Using MACE 0.3.16 with MACE-MPA-0+D3(BJ), the maximum shift of a host atom and defect formation energy were computed for 7 point defects in crystals that contain germanium. The table below summarises the results.

| crystal | crystal structure | defect | max. shift of a host atom (Å) | defect formation energy (eV) |
|---|---|---|---|---|
| ZnGeN2 | R3m | Ge vacancy, −0.8% biaxial strain in the (0001) plane, cell of 27 atoms | 0.417 | 5.26 |
| Hf2SiGeO8 | I-4 | O vacancy (next to 1 Ge), cell of 23 atoms | 0.331 | 4.40 |
| Mg2SiGeO6 | R3 | Si-on-Mg antisite (site 2 of 2), cell of 40 atoms | 0.237 | 4.34 |
| SiGeN2O | Cc | Ge-on-Si antisite, cell of 30 atoms | 0.180 | 2.84 |
| Si6GeC5 | P31m | H interstitial, cell of 37 atoms | 0.067 | 1.01 |
| GeS | – | Ge vacancy, sheet, cell of 31 atoms | 0.152 | 0.82 |
| GeSn3O8 | P2/m | Sn-on-Ge antisite, cell of 48 atoms | 0.124 | -0.44 |

The maximum shift of a host atom ranged from 0.067 Å for the H interstitial in Si6GeC5 to 0.417 Å for the Ge vacancy in ZnGeN2. A larger maximum shift of a host atom was usually found in the crystals whose defect formation energy was higher. This tendency did not hold for the H interstitial in Si6GeC5 and the Ge vacancy in GeS. Although the H interstitial in Si6GeC5 had the higher defect formation energy (1.01 eV against 0.82 eV), its maximum shift of a host atom of 0.067 Å was smaller than the 0.152 Å of the Ge vacancy in GeS. Each defect was neutral, and its energy was defined for atoms exchanged with the pure elements.